### Calculated formation energy, volume per atom and isotopically pure lattice thermal conductivity at 300 K of crystals of space group R3m

For 8 crystals of space group R3m, the table gives the formation energy, volume per atom and isotopically pure lattice thermal conductivity at 300 K as calculated with PET-OMat-S+D3(BJ) in UPET.

```
crystal    formation energy (eV/atom)  volume per atom (Å³)  lattice thermal conductivity at 300 K, single isotopes (W/(m K))
ScAlN2                        −1.5286                 12.36                                                             81.35
MgZn3SeS3                     −0.9566                 20.92                                                             14.86
ScAlIn2N4                     −0.7316                 11.21                                                              6.72
WSe2                          −0.5537                 19.98                                                             39.52
ScGaIn2N4                     −0.4796                 11.55                                                              4.07
WTeSe                         −0.2885                 22.16                                                             20.50
Al7Sb3As4                     −0.2230                 25.41                                                             21.63
Ga7Sb3As4                     −0.1741                 25.44                                                             13.40
```

The formation energy ranges from −1.5286 eV/atom for ScAlN2 to −0.1741 eV/atom for Ga7Sb3As4. Crystals with a larger volume per atom tend to have a higher formation energy as well, though not without exception. Compare MgZn3SeS3 and ScGaIn2N4: the first has the larger volume per atom, 20.92 Å³ against 11.55 Å³, but its formation energy is lower, −0.9566 eV/atom against −0.4796 eV/atom. Averaged over the 3 crystals that contain scandium, the formation energy is −0.9133 eV/atom. Over the remaining crystals it is −0.4392 eV/atom.